### Computed formation energy, bulk modulus, transverse speed of sound and Poisson's ratio for a set of crystals that contain scandium

Using UPET at the PET-OMAD-S level, we have calculated the formation energy, bulk modulus, transverse speed of sound and Poisson's ratio of 9 crystals that contain scandium. The results are collected in the table below.

```
crystal     structure  formation energy (eV/atom)  bulk modulus (GPa)  transverse speed of sound (km/s)  Poisson's ratio
ScSbTe2S           Cm                     −0.7704                23.4                              1.72             0.22
LiScTe4        P2_1/c                     −0.7155                32.9                              1.73             0.28
ScAuTeS          Pmm2                     −0.9087                47.6                              1.98             0.24
ScTe        NiAs type                     −1.2357                63.5                              2.11             0.32
Sc3GaGe         Pm-3m                     −0.2122                64.5                              3.24             0.24
LiSc3Pd4        Im-3m                     −0.7910               102.2                              2.00             0.37
ScIr        CsCl type                     −1.0057               164.0                              2.30             0.33
Y2Sc2GaN5        C2/m                     −1.5285               167.6                              4.26             0.25
Sc2Al3GaN6        P-1                     −1.3123               220.8                              5.82             0.21
```

Across the table, the transverse speed of sound spans from 1.72 km/s in ScSbTe2S up to 5.82 km/s in Sc2Al3GaN6. In broad terms, the bulk modulus tends to be higher where the transverse speed of sound is higher. Comparing ScTe with LiSc3Pd4 illustrates a departure from the trend. With a transverse speed of sound of 2.11 km/s against 2.00 km/s, ScTe might be expected to follow the pattern, yet its bulk modulus of 63.5 GPa is lower than the 102.2 GPa found for LiSc3Pd4. Among the 3 crystals that contain gallium, the mean transverse speed of sound is 4.44 km/s. The remaining crystals have a mean of 1.97 km/s.